Using UPET at the PET-OMat-S level, we obtained the substitution energy and change in volume per atom of 10 point defects in crystals that contain zirconium, as listed below.

```
crystal      crystal structure                                                            defect  substitution energy (eV)  change in volume (%)
ZrTiCN                    P4mm                                        Cl-doped, cell of 32 atoms                       0.6                   2.8
ZrHfTi2Si8                  Cm                                        Mg-doped, cell of 24 atoms                       2.7                   1.7
Zr3Ti3SiGe2              P-62m                                        Bi-doped, cell of 54 atoms                       1.4                   1.2
ZrZn2              cubic Laves                                        Ag-doped, cell of 24 atoms                       0.7                   1.1
ZrTiPt2Si2              Pmn2_1                                        Ge-doped, cell of 24 atoms                       0.6                   0.7
ZrN                  rock salt                                        Ag-doped, cell of 54 atoms                       4.8                   0.5
ZrHfTi2N4                I-4m2                                        Mo-doped, cell of 32 atoms                       2.8                   0.1
ZrHfAs3Se                 Cmm2  P-doped, +3% biaxial strain in the (110) plane, cell of 24 atoms                      −0.1                  −0.3
Zr2InPd2Sb               I-42d                                        Cu-doped, cell of 24 atoms                       1.5                  −0.8
Ba2ZrSnO6               P4/mmm                                        Sr-doped, cell of 30 atoms                       0.1                  −0.8
```

Comparing the change in volume per atom with the substitution energy across the table reveals no clear trend. A mean change in volume per atom of 1.3 % is found for the 5 crystals that contain titanium, and one of −0.1 % for all others.